Below you find the band gaps of 10 crystals that contain barium. None of these values were measured. They were calculated with WC in FLEUR MaX-R8.1. The crystal structures were relaxed before these calculations. This was done with another method, r2SCAN. The column with the mean atomic mass needs no calculation. You can get it from the formula alone.

| crystal | structure | band gap (eV) | mean atomic mass (u) |
|---|---|---|---|
| BaRh2B2 | I4/mmm | 0.00 | 73 |
| Ba2PdO3 | Immm | 0.00 | 72 |
| BaCaHf2O6 | P4/mmm | 3.63 | 63 |
| Ba2ZrO4 | I4/mmm | 3.04 | 61 |
| Ba2TiSnO6 | Fm-3m | 2.90 | 54 |
| Ba2ZrTiO6 | P4/mmm | 1.82 | 51 |
| BaMgAl3 | I-4m2 | 0.00 | 49 |
| BaCaZr2O6 | P4/mmm | 3.21 | 46 |
| KBaV2O6 | Fm-3m | 0.00 | 37 |
| BaCaTi2O6 | P4/mmm | 1.81 | 37 |

Consider BaCaTi2O6 1.81 eV, BaCaZr2O6 3.21 eV, BaCaHf2O6 3.63 eV. From one crystal to the next, one element is replaced by the next heavier one in its group. Each time, the band gap increases. The band gap and the mean atomic mass do not follow each other in any clear way. Knowing one does not tell you the other in this table.